What this table holds is the maximum gap near the Fermi level, substitution energy and change in volume per atom of 11 point defects in crystals that contain germanium. None of it is measured: every value comes from PBE calculations run in VASP.

| crystal | crystal structure | defect | max. gap near the Fermi level (eV) | substitution energy (eV) | change in volume (%) |
|---|---|---|---|---|---|
| Si3GeO8 | P-4 | Ga-doped, cell of 24 atoms | 4.140 | 5.7 | 3.0 |
| Mg2TiGeO6 | R3 | Cu-doped, cell of 40 atoms | 1.816 | 5.2 | 0.1 |
| Si3GeC4 | P3m1 | As-doped, cell of 32 atoms | 0.304 | 3.6 | 4.8 |
| GeSn3O8 | Cmmm | Ga-doped, cell of 24 atoms | 0.898 | 1.3 | -1.6 |
| Si3GeSn2N8 | C2 | Al-doped, cell of 28 atoms | 1.496 | 1.0 | 1.7 |
| ZnGeO3 | R-3 | B-doped, cell of 40 atoms | 1.912 | 0.5 | 1.7 |
| Si14GeSn | P-42m | As-doped, cell of 32 atoms | 0.298 | 0.5 | 0.2 |
| Si7Ge3 | C2 | P-doped, cell of 30 atoms | 0.607 | 0.3 | -1.3 |
| BaHgGeSe4 | Ama2 | Si-doped, cell of 28 atoms | 1.382 | -0.6 | -0.6 |
| Si2GeN4 | I-42d | V-doped, cell of 28 atoms | 1.337 | -0.7 | 0.7 |
| HfGeO4 | I4_1/a | Al-doped, cell of 24 atoms | 4.073 | -1.4 | -0.2 |

- If you run down the column, Ga-doped Si3GeO8 has the largest maximum gap near the Fermi level at 4.140 eV, and As-doped Si14GeSn has the smallest at 0.298 eV.
- As far as this table goes, the change in volume per atom and the maximum gap near the Fermi level have no clear connection.
- If you split the table, the 5 crystals that contain oxygen come to a mean maximum gap near the Fermi level of 2.568 eV, and the rest to 0.904 eV.

All the defects are neutral, with energies taken for atoms exchanged with the pure elements.